**Calculated maximum zone-centre phonon frequency without LO shift and volume per atom of crystals that contain silicon**

The maximum zone-centre phonon frequency without LO shift and volume per atom given below for 12 crystals that contain silicon were obtained from PET-OMat-S calculations performed with UPET 0.3.1. The mean atomic mass listed in the table is not a calculated quantity but follows directly from the chemical formula.

| crystal | structure | max. phonon at Γ, no LO shift (cm⁻¹) | volume per atom (Å³) | mean atomic mass (u) |
|---|---|---|---|---|
| TiSiC2 | P-4m2 | 732 | 11.960 | 24.99 |
| CoMoSi4 | Cmmm | 404 | 13.132 | 44.54 |
| Zr2HfSiO8 | P-4m2 | 710 | 10.994 | 43.08 |
| CdAgAuSiSe4 | I-4 | 375 | 26.338 | 95.15 |
| Si2GeSnN4 | I-4 | 924 | 12.966 | 37.94 |
| PtIrSi2 | P4/mmm | 353 | 14.048 | 110.87 |
| Co2PtRuSi4 | Pm | 420 | 13.069 | 65.79 |
| TaNiSiGe | Pmn2_1 | 338 | 14.837 | 85.09 |
| Si3Ge5Sn2 | C2 | 375 | 24.723 | 68.48 |
| PtIrSiGe | Pm | 388 | 15.619 | 122.00 |
| NiPd2WSi2 | P3m1 | 285 | 13.706 | 85.26 |
| Si5SnPbC5 | P3 | 741 | 13.605 | 43.87 |

In most cases, a crystal whose volume per atom is larger also has a mean atomic mass that is higher. The trend does not hold for Si3Ge5Sn2 and PtIrSi2. The volume per atom is larger for Si3Ge5Sn2 (24.723 Å³) than for PtIrSi2 (14.048 Å³), but the mean atomic mass of Si3Ge5Sn2, 68.48 u, is lower than the 110.87 u of PtIrSi2. CdAgAuSiSe4 and PtIrSiGe also run counter to the trend: although the volume per atom of CdAgAuSiSe4 is larger (26.338 Å³ compared with 15.619 Å³), its mean atomic mass, at 95.15 u, is lower than that of PtIrSiGe, at 122.00 u. NiPd2WSi2 and Si5SnPbC5 have almost the same volume per atom (13.706 Å³ and 13.605 Å³) but clearly different values of mean atomic mass (85.26 u and 43.87 u).